**Calculated formation energy, density of states near the Fermi level and volume per atom of crystals that contain ruthenium**

Using VASP, I obtained the formation energy, density of states near the Fermi level and volume per atom of 15 crystals that contain ruthenium at the PBE level. These calculated values are listed in the table. The mean atomic mass follows from the formula and does not depend on the calculations. Volumes calculated with PBE tend to be somewhat larger than measured ones, so the corresponding densities are expected to be slightly low.

```
crystal             formation energy (eV/atom)  DOS within 0.2 eV of the Fermi level (states/eV per atom)  mean atomic mass (u)  volume per atom (Å³)
SrTiRuPbO6 (P4mm)                        -2.06                                                      0.372                    54                 12.41
Ca2RuSnO6 (P4/mmm)                       -1.86                                                      0.295                    40                 12.76
SrCaRu2O6 (I-42m)                        -1.80                                                      0.467                    43                 12.08
LaRu2SbO6 (R3)                           -1.53                                                      0.687                    56                 12.42
K2RuBr3Cl3 (R3m)                         -1.13                                                      0.647                    58                 29.91
LiCuRu2O6 (R32)                          -1.04                                                      0.729                    37                 10.17
Al4NiPtRu2 (R-3m)                        -0.78                                                      0.394                    70                 13.37
Hf3CoRu2As3 (Amm2)                       -0.76                                                      0.532                   113                 15.88
Al5Co2Ru3 (C2/m)                         -0.64                                                      0.616                    56                 12.85
Ti3Al3Ru2 (Pmm2)                         -0.48                                                      0.811                    53                 15.06
TaNb3Ru4 (Cmmm)                          -0.29                                                      0.880                   108                 15.94
CrRuN2 (P3m1)                            -0.06                                                      0.442                    45                 10.98
NiPtRu2 (C2/m)                            0.09                                                      1.497                   114                 13.59
CoNiRu2 (P-6m2)                           0.14                                                      1.102                    80                 12.42
CoCuRu2 (P-6m2)                           0.20                                                      1.003                    81                 12.78
```

At 1.497 states/eV per atom, the density of states near the Fermi level of NiPtRu2 is the highest in the table. The lowest density of states near the Fermi level, 0.295 states/eV per atom, belongs to Ca2RuSnO6. Crystals with a higher formation energy tend to have a higher density of states near the Fermi level as well, although the trend is not strict. The trend breaks down for CrRuN2 relative to LiCuRu2O6. Its formation energy is higher, at -0.06 eV/atom against -1.04 eV/atom, but its density of states near the Fermi level is lower, at 0.442 states/eV per atom against 0.729 states/eV per atom. I find a mean density of states near the Fermi level of 0.998 states/eV per atom for the 3 crystals that contain nickel, and of 0.623 states/eV per atom for the rest.